The mean nearest-neighbour distance and density in the following table are calculated values. They were obtained with TPSS in VASP for 20 crystals of space group P4/mmm.

| crystal | mean nearest-neighbour distance (Å) | density (g/cm³) |
|---|---|---|
| Sr2TiIrO6 | 2.123 | 6.90 |
| Sr2HfTiO6 | 2.148 | 6.29 |
| Ba2TaGaO6 | 2.151 | 7.69 |
| Sr2ZrTiO6 | 2.160 | 5.13 |
| BaSrTa2O6 | 2.201 | 8.36 |
| Ca2SnPbO6 | 2.207 | 5.85 |
| ZrNbPb2O6 | 2.223 | 8.20 |
| HfTeF2 | 2.243 | 6.04 |
| HfTaC2 | 2.270 | 13.54 |
| Al2NiRu | 2.541 | 7.03 |
| NbRu3Si2 | 2.544 | 9.27 |
| TaRu3Si2 | 2.545 | 11.07 |
| BaSrH4 | 2.603 | 3.37 |
| Cd2SeS | 2.801 | 6.34 |
| Cd2TeS | 2.908 | 6.48 |
| RbKH2 | 2.937 | 2.07 |
| BaSrCl4 | 3.094 | 3.24 |
| Pb2TeS | 3.144 | 7.66 |
| Na2IBr | 3.148 | 3.35 |
| In2TeSe | 3.187 | 6.94 |

With 3.187 Å, the mean nearest-neighbour distance of In2TeSe is the largest in this table. The mean nearest-neighbour distance of Sr2TiIrO6, 2.123 Å, is the smallest. The mean nearest-neighbour distance does not follow the density in any clear way here. BaSrH4 (density 3.37 g/cm³, mean nearest-neighbour distance 2.603 Å) and Na2IBr (density 3.35 g/cm³, mean nearest-neighbour distance 3.148 Å) show that two crystals with nearly equal density can differ clearly in mean nearest-neighbour distance.